**Minimum direct gaps in a set of crystals of three elements**

For 11 crystals of three elements the calculated minimum direct gaps are given below. The calculations used G0W0@PBEsol and were run in VASP 6.6.1. Structural relaxation was done beforehand with r2SCAN. The mean atomic mass needs no calculation, since it follows from the formula of each crystal.

| crystal | structure | minimum direct gap (eV) | mean atomic mass (u) |
|---|---|---|---|
| Sc3InO6 | Pm | 4.17 | 34.57 |
| Li2SnF6 | P321 | 9.67 | 27.40 |
| Rb2PtC2 | P-3m1 | 1.57 | 78.01 |
| TiPN3 | Amm2 | 1.78 | 24.17 |
| Sc3AlN4 | Pmmm | 1.26 | 27.23 |
| RbCdF3 | cubic perovskite | 7.82 | 50.97 |
| AlIn3P4 | P-43m | 1.73 | 61.92 |
| CsInS2 | I4/mcm | 3.44 | 77.96 |
| InTlS2 | I4/mcm | 1.63 | 95.83 |
| RbClO3 | R3m | 8.67 | 33.78 |
| Cs2PtC2 | P-3m1 | 1.80 | 96.98 |

Knowing the minimum direct gap of a crystal here says little about its mean atomic mass. Although TiPN3 and Cs2PtC2 share nearly the same minimum direct gap (1.78 eV, 1.80 eV), they differ clearly in mean atomic mass (24.17 u, 96.98 u). The largest minimum direct gap in the table belongs to Li2SnF6 (9.67 eV), the smallest to Sc3AlN4 (1.26 eV). Averaged over the 3 crystals that contain rubidium, the minimum direct gap is 6.02 eV. For the rest it is 3.19 eV.